**Calculated gap between filled and empty levels, change in volume per atom and substitution energy of nickel-doped crystals**

Each of the 7 nickel-doped crystals in the table was calculated with PBE using the unnamed plane-wave code, and the columns give their gap between filled and empty levels, change in volume per atom and substitution energy.

```
crystal	crystal structure	defect	gap between filled and empty levels (eV)	change in volume (%)	substitution energy (eV)
RuSi	P2_13	Ni-doped, cell of 64 atoms	0.00	-0.4	0.459
SrLiSbS3	P2_1/c	Ni-doped, cell of 24 atoms	0.18	-1.9	2.632
BaTiO3	P6_3/mmc	Ni-doped, cell of 30 atoms	0.89	-1.6	8.088
SrMn2O4	I4_1/a	Ni-doped, cell of 28 atoms	0.09	-0.5	2.296
CuInS2	P6_3/mmc	Ni-doped, cell of 32 atoms	0.00	-0.2	1.047
Cd2AgCCl	P4mm	Ni-doped, cell of 30 atoms	0.00	-1.1	0.107
MgZn2O3	Cmc2_1	Ni-doped, cell of 24 atoms	0.19	-0.3	2.261
```

Among the entries, 3 crystals contain oxygen. Their gap between filled and empty levels averages 0.39 eV, while the others average 0.04 eV. As a rule, though not always, a crystal with a larger gap between filled and empty levels also has a higher substitution energy. Ni-doped MgZn2O3 and Ni-doped SrLiSbS3 show that the rule can fail. The gap between filled and empty levels is larger for Ni-doped MgZn2O3 (0.19 eV) than for Ni-doped SrLiSbS3 (0.18 eV), whereas the substitution energy is lower for Ni-doped MgZn2O3 (2.261 eV) than for Ni-doped SrLiSbS3 (2.632 eV). We treat the defects as neutral and give their energies for the exchange of atoms with the pure elements.